**Young's modulus, Fermi velocity and minimum optical phonon frequency for a set of crystals with the half-Heusler structure that contain silicon**

For this exercise we took 6 crystals with the half-Heusler structure that contain silicon and calculated their Young's modulus, Fermi velocity and minimum optical phonon frequency with LDA, using Quantum ESPRESSO 7.5. The results are in the table.

```
crystal,Young's modulus (GPa),mean Fermi velocity (×10⁵ m/s),min. optical phonon at Γ (cm⁻¹)
VRuSi,113.11,2.361,211.7
NbRuSi,157.43,3.298,206.1
RuMoSi,222.09,3.749,235.3
CoPtSi,221.02,6.089,237.8
PtRhSi,239.89,9.296,218.1
PtIrSi,271.71,10.977,191.4
```

We looked for a trend between the minimum optical phonon frequency and the Young's modulus and did not find one in this table. The minimum optical phonon frequency was highest for CoPtSi at 237.8 cm⁻¹ and lowest for PtIrSi at 191.4 cm⁻¹.